**Properties of films that contain niobium: work function and surface energy**

Listed here are work function and surface energy for 16 films that contain niobium. The values were obtained from calculations with PBE in Quantum ESPRESSO.

| crystal | crystal structure | film | work function (eV) | surface energy (J/m²) |
|---|---|---|---|---|
| HfTa2NbO8(010) | Imm2 | 3.5 Å | 5.056 | 1.07 |
| NbNiSi(110) | half-Heusler | 10.0 Å | 4.535 | 1.75 |
| Nb3W2Mo(11-20) | P3m1 | 9.1 Å | 4.482 | 2.61 |
| Ta2NbCN2(010) | Amm2 | 13.8 Å | 4.480 | 3.13 |
| TaNbAl6(010) | C2/m | 7.7 Å | 4.343 | 2.01 |
| NbBi(110) | I4_1md | 4.1 Å | 4.279 | 0.85 |
| NbGe2(0001) | P6_222 | 6.8 Å | 4.231 | 1.77 |
| TaNb2N3(10-10) | P-62m | 8.9 Å | 3.979 | 2.54 |
| Ti3Ta2NbC6(100) | C2/m | 14.0 Å | 3.930 | 3.50 |
| NbAl(11-20) | WC type | 7.3 Å | 3.815 | 1.83 |
| ZrTiNb2N4(010) | C2/m | 4.7 Å | 3.574 | 2.49 |
| TiNb2C3(010) | Immm | 6.7 Å | 3.552 | 1.44 |
| Nb6C5(110) | C2/m | 9.1 Å | 3.339 | 2.71 |
| Hf2TaNbC4(110) | P4/mmm | 4.6 Å | 3.257 | 1.74 |
| Ti2NbN3(001) | I4/mmm | 19.4 Å | 3.228 | 1.30 |
| ZrTiNbN3(010) | Imm2 | 8.9 Å | 2.648 | 1.29 |

HfTa2NbO8(010) shows the largest work function of the table and ZrTiNbN3(010) the smallest. No clear relation between the work function and the surface energy is seen in this table. Although the work function is almost equal for NbNiSi(110) (4.535 eV) and Ta2NbCN2(010) (4.480 eV), the surface energy differs clearly, at 1.75 J/m² against 3.13 J/m². A mean work function of 3.386 eV is found for the 5 crystals that contain titanium. For the others, the mean is 4.163 eV.